**Films with (010) faces: work function and density of states near the Fermi level**

The work function and density of states near the Fermi level given here for 10 films with (010) faces are computed values. They come from PBEsol calculations carried out with SIESTA. All calculations start from structures that PBE had already relaxed.

<table>
<tr><th>crystal</th><th>crystal structure</th><th>film</th><th>work function (eV)</th><th>DOS within 0.2 eV of the Fermi level (states/eV per atom)</th></tr>
<tr><td>Ni2SiGe(010)</td><td>P2_1/m</td><td>5.1 Å</td><td>4.384</td><td>0.5</td></tr>
<tr><td>TiSi(010)</td><td>Cmmm</td><td>12.6 Å</td><td>3.410</td><td>0.7</td></tr>
<tr><td>HfTiC2(010)</td><td>Pmmn</td><td>9.1 Å</td><td>4.108</td><td>0.2</td></tr>
<tr><td>WMo(010)</td><td>Cmmm</td><td>11.2 Å</td><td>4.415</td><td>0.8</td></tr>
<tr><td>FeCo(010)</td><td>P2_1/m</td><td>4.0 Å</td><td>4.659</td><td>1.0</td></tr>
<tr><td>NbV(010)</td><td>Cmmm</td><td>9.3 Å</td><td>4.144</td><td>1.5</td></tr>
<tr><td>PdPtSi2(010)</td><td>Pmc2_1</td><td>18.2 Å</td><td>4.757</td><td>0.4</td></tr>
<tr><td>NiGe(010)</td><td>Pmmn</td><td>8.4 Å</td><td>4.535</td><td>0.4</td></tr>
<tr><td>CrNiTe2(010)</td><td>Imm2</td><td>5.7 Å</td><td>4.571</td><td>0.8</td></tr>
<tr><td>ZrTi2N3(010)</td><td>Immm</td><td>8.8 Å</td><td>2.518</td><td>0.5</td></tr>
</table>

Of all crystals listed, NbV(010) has the highest density of states near the Fermi level (1.5 states/eV per atom). HfTiC2(010) has the lowest density of states near the Fermi level (0.2 states/eV per atom). Knowing the density of states near the Fermi level of a crystal in this table does not help predict its work function.